**On the longitudinal speed of sound and bulk modulus of crystals of three elements**

For 10 crystals of three elements, the longitudinal speed of sound and bulk modulus were computed with VASP using PBEsol. The values are collected in the table below.

| crystal | structure | longitudinal speed of sound (km/s) | bulk modulus (GPa) |
|---|---|---|---|
| Al2MoO6 | P-31m | 9.84 | 249 |
| Hg3PbF8 | Pm-3m | 3.61 | 96 |
| BeHgS2 | P6_3mc | 4.28 | 70 |
| AuAsS | Pnma | 3.34 | 69 |
| Ga4BiSb3 | Pmm2 | 3.72 | 49 |
| GeSn3S4 | R3m | 3.79 | 47 |
| Hg4Te3S | P-43m | 2.78 | 45 |
| CdHg3Te4 | P-43m | 2.86 | 42 |
| K4IF3 | Pm-3m | 3.62 | 19 |
| Rb3NaBr4 | Pm-3m | 2.75 | 15 |

The table shows a general tendency for the bulk modulus to rise with the longitudinal speed of sound, even if individual crystals depart from it. The tendency is not without exceptions. Thus GeSn3S4 has a higher longitudinal speed of sound than Hg3PbF8 (3.79 km/s against 3.61 km/s), yet its bulk modulus is lower: 47 GPa compared with 96 GPa. Another departure concerns K4IF3, whose longitudinal speed of sound of 3.62 km/s is higher than the 3.34 km/s of AuAsS. Even so, the bulk modulus of K4IF3 (19 GPa) is lower than that of AuAsS (69 GPa). At the upper end of the longitudinal speed of sound values stands Al2MoO6 with 9.84 km/s. The lower end is held by Rb3NaBr4, with 2.75 km/s.